Results for crystals of space group P3m1: volume per atom and effective electron mass

This memo collects calculated volume per atom and effective electron mass for 19 crystals of space group P3m1. The calculations were run with AM05 in SIESTA.

| crystal | volume per atom (Å³) | electron mass (mₑ) |
|---|---|---|
| AlBN2 | 8.248 | 0.5 |
| InBN2 | 10.527 | 0.2 |
| YScGaN3 | 11.686 | 0.3 |
| MgZnO2 | 12.042 | 0.3 |
| YScInN3 | 12.787 | 0.4 |
| GaInN2 | 13.628 | 0.1 |
| MgCdO2 | 14.351 | 0.2 |
| KTlSnF6 | 17.047 | 1.3 |
| Li3LaAsP | 18.311 | 0.3 |
| CdSn3O4 | 18.749 | 0.4 |
| AlGa2AsP2 | 21.437 | 0.1 |
| Zn2CdS3 | 21.552 | 0.2 |
| Al3As2P | 22.407 | 0.3 |
| ZrSiGe2O8 | 22.450 | 0.5 |
| SiGe2PbO8 | 23.002 | 0.4 |
| MgCdSeS | 25.956 | 0.2 |
| ZnCdPbSe3 | 29.336 | 0.6 |
| ZnHgPbSe3 | 29.608 | 0.2 |
| InSbSe2 | 38.888 | 1.4 |

The volume per atom ranges from 8.248 Å³ for AlBN2 to 38.888 Å³ for InSbSe2. There is no clear connection between the effective electron mass and the volume per atom of these crystals. Splitting the table by whether the crystals contain selenium gives 4 crystals with a mean volume per atom of 30.947 Å³, and a mean of 16.548 Å³ for the rest.